The values in the following table are Debye temperature, elastic constant C33 and elastic constant C12 for 7 crystals of space group I4/mmm, all computed with EAM in LAMMPS.

| crystal | elastic Debye temperature (K) | C33 (GPa) | C12 (GPa) |
|---|---|---|---|
| Fe3Co2 | 434 | 224.2 | 164.18 |
| Ti2TaW5 | 355 | 360.5 | 170.28 |
| TaW2 | 334 | 400.8 | 192.72 |
| Co2NiAg | 305 | 182.1 | 138.71 |
| Fe2CoPt | 270 | 199.6 | 165.43 |
| Ta8Au | 243 | 233.6 | 150.07 |
| TiAu8 | 161 | 173.5 | 119.48 |

Crystals with a higher elastic constant C33 tend to have a higher elastic constant C12 as well, though not in every case. The tendency does not hold for Ta8Au and Fe2CoPt. Although Ta8Au has the higher elastic constant C33, 233.6 GPa compared with 199.6 GPa, its elastic constant C12 of 150.07 GPa is lower than the 165.43 GPa of Fe2CoPt. The 3 crystals that contain tantalum have a mean elastic constant C33 of 331.6 GPa, the others one of 194.8 GPa.